VASP 6.6.1 was used with PBEsol to calculate the density and mean nearest-neighbour distance of the 9 crystals that contain tellurium tabulated below. Mean atomic mass depends only on the formula, so it is listed as given rather than computed.

| crystal | structure | mean atomic mass (u) | density (g/cm³) | mean nearest-neighbour distance (Å) |
|---|---|---|---|---|
| Sn2TeSe | Cm | 111 | 6.401 | 2.995 |
| VBiTe4 | C2/m | 128 | 7.571 | 2.896 |
| Hg5Te3Se2 | R3m | 154 | 7.926 | 2.724 |
| Hg3Te2Se | P3m1 | 156 | 7.914 | 2.751 |
| SbAsTe2Se | C2 | 106 | 6.248 | 2.619 |
| Mg5TeSe2S2 | Imm2 | 47 | 3.030 | 2.516 |
| ScIn2SbTe3Se3 | Imm2 | 102 | 6.204 | 2.832 |
| Pb3TeSe2 | P2/m | 151 | 8.338 | 3.082 |
| Mg3CdTe4 | P-4m2 | 87 | 4.298 | 2.790 |

Of the crystals listed, Mg5TeSe2S2 has the lowest density (3.030 g/cm³) and Pb3TeSe2 the highest (8.338 g/cm³). On the whole, density and mean atomic mass rise together: where the density is higher, the mean atomic mass tends to be higher as well. Pb3TeSe2 and Hg3Te2Se go against this tendency. The density of Pb3TeSe2 is higher (8.338 g/cm³ compared with 7.914 g/cm³), but its mean atomic mass, at 151 u, is lower than the 156 u of Hg3Te2Se. Density is mean atomic mass over volume per atom, so the lower density of Hg3Te2Se comes from the extra room its atoms take up (32.7 Å³, against 30.1 Å³ for Pb3TeSe2), even though they are heavier.